# Results for single layers that contain sulfur: electron affinity, mean nearest-neighbour distance, band gap and ionisation energy

Below are the electron affinity, mean nearest-neighbour distance, band gap and ionisation energy of 15 single layers that contain sulfur. They were calculated, not measured. The method was PBEsol, and the program was the unnamed code.

| crystal | electron affinity (eV) | mean nearest-neighbour distance (Å) | band gap (eV) | ionisation energy (eV) |
|---|---|---|---|---|
| ZrSnS4 | 6.30 | 2.5467 | 0.22 | 6.5 |
| ZrHf2S6 | 5.26 | 2.5322 | 1.07 | 6.3 |
| Zr3SeS5 | 5.30 | 2.5550 | 0.80 | 6.1 |
| HfTiS4 | 5.67 | 2.4410 | 0.31 | 6.0 |
| Bi4Sb2S9 | 5.31 | 2.7108 | 0.64 | 5.9 |
| Al6Se5S | 3.97 | 2.4136 | 1.96 | 5.9 |
| ZrS3 | 4.94 | 2.3374 | 1.00 | 5.9 |
| BiSbS3 | 5.22 | 2.6517 | 0.69 | 5.9 |
| Bi2Sb2Te2SeS3 | 4.85 | 2.7713 | 1.03 | 5.9 |
| ZrHf2Se3S3 | 5.17 | 2.5695 | 0.69 | 5.9 |
| As2S3 | 3.80 | 2.2637 | 1.87 | 5.7 |
| MoSeS | 4.00 | 2.4293 | 1.61 | 5.6 |
| Sc2TeSeS | 4.64 | 2.6284 | 0.95 | 5.6 |
| TiS3 | 5.17 | 2.2479 | 0.22 | 5.4 |
| SnS | 3.21 | 2.5571 | 1.26 | 4.5 |

No crystal in the table exceeds the electron affinity of ZrSnS4, which is 6.30 eV. None falls below that of SnS, which is 3.21 eV. Crystals with a larger electron affinity mostly have a smaller band gap. An exception appears with Zr3SeS5 and TiS3. With 5.30 eV, Zr3SeS5 has the larger electron affinity, while TiS3 has 5.17 eV. The band gap of Zr3SeS5, 0.80 eV, is larger than the 0.22 eV of TiS3. Split the table into the 5 crystals that contain zirconium and the others. The mean electron affinity is 5.39 eV in the first group. It is 4.58 eV in the second.